**Computed distance to the site's neighbours and change in volume per atom for point defects in crystals that contain tungsten**

We calculated the distance to the site's neighbours and change in volume per atom of 7 point defects in crystals that contain tungsten. The calculations used MACE-MPA-0+D3(BJ) and were run in MACE.

```
crystal     crystal structure                      defect  mean distance to neighbours (Å)  change in volume (%)
WMoTe2Se2                P3m1  Bi-doped, cell of 36 atoms                            2.859                 0.036
W2SeS3                   P3m1   I-doped, cell of 36 atoms                            2.741                 0.940
WMo3Te2Se6               P3m1  Br-doped, cell of 36 atoms                            2.657                −0.137
WMo3Se3S5                  Pm  As-doped, cell of 24 atoms                            2.542                 0.547
W3MoSe8                  Pmm2  Cl-doped, cell of 24 atoms                            2.478                 0.009
WMoTe2S2                 P3m1   P-doped, cell of 24 atoms                            2.424                −2.163
WMoS4                   P-6m2                     6.25% P                            2.408                −0.795
```

As a tendency, the distance to the site's neighbours is larger in crystals whose change in volume per atom is larger. I-doped W2SeS3 and Bi-doped WMoTe2Se2 go against this. I-doped W2SeS3 has a larger change in volume per atom (0.940 % against 0.036 %), yet its distance to the site's neighbours is smaller (2.741 Å against 2.859 Å). The largest distance to the site's neighbours belongs to Bi-doped WMoTe2Se2, at 2.859 Å. The smallest belongs to WMoS4 with 6.25% P, at 2.408 Å.